Computed minimum direct gaps for crystals that contain calcium

The table lists the minimum direct gaps of 10 crystals that contain calcium, as calculated with GLLB-SC in GPAW 26.7.0. The geometries used here were obtained from an earlier relaxation with r2SCAN. The mean atomic mass is derived from the chemical formula rather than from the calculations.

| crystal | structure | minimum direct gap (eV) | mean atomic mass (u) |
|---|---|---|---|
| Ca5ZnO6 | P-6m2 | 4.9 | 30.1 |
| SrCaTi2O6 | Cmmm | 4.2 | 31.9 |
| CaCu2O2 | I4_1/amd | 3.2 | 39.8 |
| CaSnO3 | R-3 | 6.1 | 41.4 |
| CaSn2PbO6 | Pmm2 | 4.3 | 58.1 |
| CaMg2Sb2 | P-3m1 | 2.6 | 66.4 |
| Ca2TeSe | R-3m | 4.0 | 71.7 |
| CsCaBr3 | cubic perovskite | 8.3 | 82.5 |
| CaCd2As2 | P-3m1 | 0.8 | 82.9 |
| KCaI3 | P4/mbm | 6.8 | 92.0 |

The minimum direct gap and the mean atomic mass do not appear to be related in any clear way here.